**Computed volume per atom and density for crystals of space group I4/mmm that contain bismuth**

Calculations with PET-OMat-S, carried out in UPET, provide the volume per atom and density of the 10 crystals of space group I4/mmm that contain bismuth listed in the table below.

```
crystal     volume per atom (Å³)  density (g/cm³)
K5Sr2Bi3                    45.4             3.65
Ca2Bi                       33.8             4.74
SrTa2Bi2O9                  13.9             8.64
BaMnBiSb                    32.0             6.79
Na5Sr2Bi3                   36.3             4.19
Zn3Bi                       20.9             8.04
ZnBi2                       27.3             9.80
Cs5Sr2Bi3                   53.1             4.59
Th2BiN2                     23.7             9.84
Rb5Sr2Bi3                   49.4             4.14
```

- On the whole, the volume per atom is smaller where the density is higher.
- The tendency does not hold for ZnBi2 and Zn3Bi. The density is 9.80 g/cm³ for ZnBi2 and 8.04 g/cm³ for Zn3Bi, but the volume per atom of ZnBi2, 27.3 Å³, is larger than the 20.9 Å³ of Zn3Bi.
- The atoms of ZnBi2 have a mean mass of 161.11 u, compared with 101.28 u for Zn3Bi. This alone explains why ZnBi2 is the denser of the two despite its larger volume per atom, since density is obtained by dividing the mean atomic mass by the volume per atom.
- Of the crystals in the table, Th2BiN2 has the highest density (9.84 g/cm³) and K5Sr2Bi3 the lowest (3.65 g/cm³).
- As one element is replaced by its heavier group neighbours (Na5Sr2Bi3 4.19 g/cm³, K5Sr2Bi3 3.65 g/cm³, Rb5Sr2Bi3 4.14 g/cm³, Cs5Sr2Bi3 4.59 g/cm³), the density shows no monotonic trend.